For 10 sheets that contain sulfur, band gap, effective hole mass, mean nearest-neighbour distance and effective electron mass were calculated with PBE+D3(BJ), using VASP. The results are tabulated below.

| crystal | form | band gap (eV) | hole mass (mₑ) | mean nearest-neighbour distance (Å) | electron mass (mₑ) |
|---|---|---|---|---|---|
| WMo2Se2S4 | single layer | 1.7 | 0.555 | 2.43 | 0.50 |
| GeS2 | single layer | 1.5 | 0.690 | 2.25 | 0.31 |
| Cu2WS4 | single layer | 1.6 | 0.572 | 2.26 | 1.38 |
| In4TeSe2S | single layer | 1.4 | 0.285 | 2.64 | 0.20 |
| ZrHf3S8 | 2 layers | 1.1 | 0.258 | 2.54 | 0.42 |
| ZrHf2S6 | single layer | 1.1 | 0.255 | 2.54 | 0.44 |
| ZnGa2S4 | 2 layers | 1.2 | 0.597 | 2.28 | 0.19 |
| SI2O6 | single layer | 2.1 | 0.820 | 1.72 | 0.39 |
| Pd3P2S8 | 2 layers | 1.6 | 1.148 | 2.11 | 2.37 |
| HfS3 | single layer | 1.1 | 0.475 | 2.33 | 0.42 |

Effective hole mass ranges from 0.255 mₑ for ZrHf2S6 to 1.148 mₑ for Pd3P2S8. In most pairs of crystals, the one with the larger effective hole mass has the smaller mean nearest-neighbour distance.

The tendency does not hold for In4TeSe2S and ZrHf2S6. Despite a larger effective hole mass (0.285 mₑ against 0.255 mₑ), In4TeSe2S has a larger mean nearest-neighbour distance, 2.64 Å against 2.54 Å. Averaged over the 3 crystals that contain hafnium, effective hole mass is 0.329 mₑ. Over the remaining crystals it is 0.667 mₑ.